Layer spacing, minimum direct gap, electron affinity and energy above the bulk for a set of sheets that contain chlorine

Listed below are 7 sheets that contain chlorine together with their layer spacing, minimum direct gap, electron affinity and energy above the bulk, as calculated in Quantum ESPRESSO at the rev-vdW-DF2 level.

| crystal | form | layer spacing (Å) | minimum direct gap (eV) | electron affinity (eV) | energy above the bulk (J/m²) |
|---|---|---|---|---|---|
| AgPb4ClO4 | 2 layers | 6.298 | 2.6 | 3.214 | 0.494 |
| Ge2NCl | 2 layers | 10.133 | 1.2 | 4.811 | 0.292 |
| ZrNCl | 2 layers | 9.241 | 2.1 | 4.968 | 0.239 |
| ZnGeCl6 | 2 layers | 5.816 | 2.3 | 5.520 | 0.208 |
| MgCl2 | 4 layers | 5.834 | 5.6 | 2.631 | 0.207 |
| CdCl2 | 3 layers | 5.877 | 3.5 | 4.638 | 0.202 |
| CaCl2 | 3 layers | 5.718 | 5.6 | 2.757 | 0.179 |

There is a tendency, rather than a strict rule, for a larger electron affinity to accompany a smaller minimum direct gap. One case running against this is ZnGeCl6, whose electron affinity (5.520 eV) exceeds that of Ge2NCl (4.811 eV) while its minimum direct gap (2.3 eV) is larger than that of Ge2NCl (1.2 eV). The largest electron affinity in the table belongs to ZnGeCl6, at 5.520 eV, and the smallest to MgCl2, at 2.631 eV.